# Minimum direct gaps for a set of crystals that contain oxygen

For 10 crystals that contain oxygen, the minimum direct gaps were calculated with HSE06@PBE, using GPAW, and the results are collected in the following table. Prior to these calculations, each crystal structure was relaxed with PBE+D3(BJ). The mean atomic mass is included for reference. It is fixed by the formula and does not come from the calculations.

| crystal | structure | minimum direct gap (eV) | mean atomic mass (u) |
|---|---|---|---|
| SbBrO | Pnma | 3.339 | 72.6 |
| GeO2 | rutile | 3.168 | 34.9 |
| MgPbO2 | P4mm | 3.165 | 65.9 |
| PbO | Pbcm | 3.135 | 111.6 |
| MgSnO2 | I4mm | 2.976 | 43.8 |
| LaBiI2O2 | P4mm | 2.731 | 105.6 |
| ZrHfGe2O8 | Pmm2 | 2.426 | 45.2 |
| AgSbO2 | P4mm | 2.369 | 65.4 |
| MgZnSn2O4 | I4mm | 2.284 | 48.9 |
| MgSnO2 | Pmm2 | 2.190 | 43.8 |

The mean atomic mass and the minimum direct gap appear to vary independently of each other in this set.